### Computed volume per atom, median optical transition energy and refractive index at 589 nm for a set of crystals of two elements

The following values of volume per atom, median optical transition energy and refractive index at 589 nm for 12 crystals of two elements are calculated, not measured. The calculations used HSE06 as implemented in VASP 6.6.1.

```
crystal  structure  volume per atom (Å³)  median optical transition energy (eV)  refractive index at 589 nm
MgSe     rock salt                20.305                                  6.718                        2.51
PbTe     NiAs type                35.147                                  2.985                        6.01
MgAs4       P2_1/c                23.268                                  4.548                        3.78
MgP4        P2_1/c                19.503                                  5.625                        3.22
MgO      rock salt                 9.255                                 13.551                        1.65
SiN2          Pa-3                 7.192                                 12.641                        2.17
Mg2C3         Pnnm                12.515                                  5.982                        2.44
CaH2      fluorite                13.312                                  7.987                        1.89
BaO      NiAs type                20.404                                  9.540                        1.98
SiC           P3m1                10.263                                  8.889                        2.50
Ta2O5         C2/m                18.045                                  9.637                        1.83
GaAs      wurtzite                22.858                                  4.736                        3.42
```

- Crystals with a larger volume per atom generally have a lower median optical transition energy, though not without exception.
- Compare BaO and Mg2C3: the volume per atom is larger for BaO (20.404 Å³ as opposed to 12.515 Å³), yet the median optical transition energy of BaO is higher, at 9.540 eV against 5.982 eV.
- The volume per atom ranges from 7.192 Å³ for SiN2 to 35.147 Å³ for PbTe.